This table lists 17 crystals that contain niobium with their density and formation energy. All values were calculated with PET-OMAD-S in UPET 0.3.1.

```
crystal	structure	density (g/cm³)	formation energy (eV/atom)
Nb3AsP2	Cm	7.14	-0.9801
ZrNbC2	P4/mmm	7.33	-0.8085
NbSiAs	P4/nmm	6.83	-0.6739
Hf4NbN5	R-3m	13.00	-1.7866
ZrNbN2	R-3m	7.93	-1.5800
Nb2SiC	Pmmn	6.75	-0.4249
YNb6Sn6	P6/mmm	8.34	-0.3768
Nb3Ga	Cu3Au type	8.61	-0.1468
TaNb2P3	Cc	8.19	-1.0785
NbMo3SiC3	Immm	7.85	0.2333
NbW2	CdI2 type	15.71	-0.0365
NbAl6W	Cmmm	5.98	-0.2773
HfTiNbN3	P-3m1	9.61	-1.6842
ZrNbC	R3m	7.12	-0.5837
HfNbN2	P4/mmm	11.38	-1.5556
Zr2NbVSi4	Pmmm	5.75	-0.4487
NbW3Si7Ge	I4mm	9.16	-0.4205
```

Of all entries, NbW2 has the highest density (15.71 g/cm³) and Zr2NbVSi4 the lowest (5.75 g/cm³). No clear connection between density and formation energy can be seen in these data. Similar density (7.93 g/cm³ for ZrNbN2, 7.85 g/cm³ for NbMo3SiC3) goes here with a clearly different formation energy (-1.5800 eV/atom and 0.2333 eV/atom).